### Computed values of transverse speed of sound, elastic constant C13 and longitudinal speed of sound for crystals that contain aluminium

I used SevenNet with SevenNet-l3i5 to calculate the transverse speed of sound, elastic constant C13 and longitudinal speed of sound of 10 crystals that contain aluminium. The table collects the results.

| crystal | transverse speed of sound (km/s) | C13 (GPa) | longitudinal speed of sound (km/s) |
|---|---|---|---|
| TiAlPtW (P4mm) | 2.2 | 176.44 | 4.793 |
| ZnAlW2 (P4/mmm) | 1.8 | 166.05 | 4.567 |
| Ta3Al3C5 (P6_3/mmc) | 3.0 | 135.09 | 5.900 |
| TaAlPb2O6 (P4/mmm) | 3.2 | 112.34 | 5.607 |
| Lu2AlGaO6 (R3) | 3.0 | 109.63 | 5.846 |
| SrHfAl2O6 (P4/mmm) | 4.1 | 106.23 | 7.102 |
| Al3P3N8 (P-6) | 5.3 | 88.92 | 9.951 |
| Al3NiCu (P3m1) | 3.2 | 80.18 | 6.352 |
| EuAl9PdRh (P-6m2) | 2.2 | 66.78 | 4.943 |
| Cs4NbAlBr12 (R-3m) | 0.9 | 4.20 | 1.733 |

There is no clear tendency linking the elastic constant C13 with the longitudinal speed of sound among these crystals. No crystal here has an elastic constant C13 above that of TiAlPtW (176.44 GPa) or below that of Cs4NbAlBr12 (4.20 GPa).